## The maximum zone-centre phonon frequency without LO shift, mean nearest-neighbour distance and minimum optical phonon frequency of crystals of four elements

Calculated with vdW-DF-cx in SIESTA, the maximum zone-centre phonon frequency without LO shift, mean nearest-neighbour distance and minimum optical phonon frequency of 9 crystals of four elements are set out below. Mean atomic masses are taken from the formulae and do not come from the calculations.

```
crystal,"max. phonon at Γ, no LO shift (cm⁻¹)",mean atomic mass (u),mean nearest-neighbour distance (Å),min. optical phonon at Γ (cm⁻¹)
Al2CuAgO4 (P-6m2),811,36,1.93,38.09
BaCaHf2O6 (Amm2),798,63,2.16,-86.68
InBSbN (P-6m2),761,65,2.13,-196.36
ScGaCu2O4 (P-3m1),737,38,1.90,41.82
MgZn2CdO4 (Amm2),580,41,2.00,37.14
LaBiS2O (P4/nmm),497,86,2.54,28.83
AlInSbAs (Pmm2),327,85,2.60,52.97
ZnCdSeS (P3m1),286,72,2.44,38.58
GeSb2Te3Se (R3m),181,111,2.96,39.99
```

The mean nearest-neighbour distance ranges from 1.90 Å for ScGaCu2O4 to 2.96 Å for GeSb2Te3Se. There is a general tendency for a higher mean atomic mass to be accompanied by a larger mean nearest-neighbour distance. Compare InBSbN with BaCaHf2O6: the mean atomic mass is 65 u for InBSbN and 63 u for BaCaHf2O6, so higher for InBSbN, whereas the mean nearest-neighbour distance of InBSbN, 2.13 Å, is smaller than that of BaCaHf2O6, 2.16 Å. In the table of phonon frequencies, negative values denote imaginary frequencies, which indicate that the structure is not stable in this form. Whether every crystal listed here can actually be made is not established by these calculations. Some are known only on paper.